Each row is one of 11 crystals of space group C2/m. The columns give the shear modulus and longitudinal speed of sound. These were calculated in SevenNet with SevenNet-l3i5.

```json
[
  {"crystal": "Zr7NbN8", "shear modulus (GPa)": 115.8, "longitudinal speed of sound (km/s)": 7.492},
  {"crystal": "ZrTi2TaN4", "shear modulus (GPa)": 110.6, "longitudinal speed of sound (km/s)": 7.073},
  {"crystal": "HfWMo2N4", "shear modulus (GPa)": 101.2, "longitudinal speed of sound (km/s)": 5.675},
  {"crystal": "CoNi2Pt3", "shear modulus (GPa)": 72.6, "longitudinal speed of sound (km/s)": 4.535},
  {"crystal": "Mg4ZrGeO8", "shear modulus (GPa)": 64.1, "longitudinal speed of sound (km/s)": 7.385},
  {"crystal": "Ni2Cu3", "shear modulus (GPa)": 55.8, "longitudinal speed of sound (km/s)": 5.083},
  {"crystal": "AlIn3Cu4O8", "shear modulus (GPa)": 41.3, "longitudinal speed of sound (km/s)": 5.604},
  {"crystal": "LaYSi2O7", "shear modulus (GPa)": 38.5, "longitudinal speed of sound (km/s)": 6.366},
  {"crystal": "Sr2PtSeO6", "shear modulus (GPa)": 23.7, "longitudinal speed of sound (km/s)": 3.903},
  {"crystal": "Ag3Au5Sn8", "shear modulus (GPa)": 14.1, "longitudinal speed of sound (km/s)": 2.925},
  {"crystal": "TaPb2BiS6", "shear modulus (GPa)": 12.6, "longitudinal speed of sound (km/s)": 3.292}
]
```

Crystals with a higher longitudinal speed of sound mostly have a higher shear modulus. The tendency does not hold for LaYSi2O7 and CoNi2Pt3. The longitudinal speed of sound of LaYSi2O7 is higher (6.366 km/s, against 4.535 km/s for CoNi2Pt3). Its shear modulus is lower (38.5 GPa, against 72.6 GPa). Mg4ZrGeO8 and HfWMo2N4 are another exception. Mg4ZrGeO8 has the higher longitudinal speed of sound (7.385 km/s against 5.675 km/s), but its shear modulus is lower: 64.1 GPa against 101.2 GPa. Mean shear modulus of the 3 crystals that contain nitrogen: 109.2 GPa. Mean shear modulus of the others: 40.3 GPa.